### Net spin moment per atom, formation energy and volume per atom of crystals of space group P6_3/mmc that contain tin

The table lists 9 crystals of space group P6_3/mmc that contain tin with their net spin moment per atom, formation energy and volume per atom. Every value comes from my PBE calculations in VASP.

| crystal | net moment per atom (μB) | formation energy (eV/atom) | volume per atom (Å³) |
|---|---|---|---|
| Na2NiSn3 | 0.00 | -0.15 | 24.59 |
| Ti3V3Sn5 | 0.00 | -0.12 | 18.78 |
| Cr3Rh2Sn2 | 0.02 | 0.16 | 17.34 |
| Mn6Sn3PbC | 1.10 | 0.05 | 16.09 |
| Fe6Sn3PbC | 0.99 | 0.09 | 15.50 |
| SrCo3Ni2Sn | 0.64 | 0.00 | 15.17 |
| LaNi5Sn | 0.00 | -0.34 | 15.00 |
| Co6Sn4C | 0.00 | -0.10 | 14.53 |
| Mn3Sn | 1.30 | 0.12 | 13.86 |

As far as I can see, net spin moment per atom and formation energy tend to rise together here. One case that goes against this is Mn6Sn3PbC and Cr3Rh2Sn2: Mn6Sn3PbC has the larger net spin moment per atom of the two (1.10 μB against 0.02 μB), yet its formation energy of 0.05 eV/atom is lower than the 0.16 eV/atom of Cr3Rh2Sn2. I would expect the measured densities to be a bit higher, since PBE usually gives slightly larger volumes.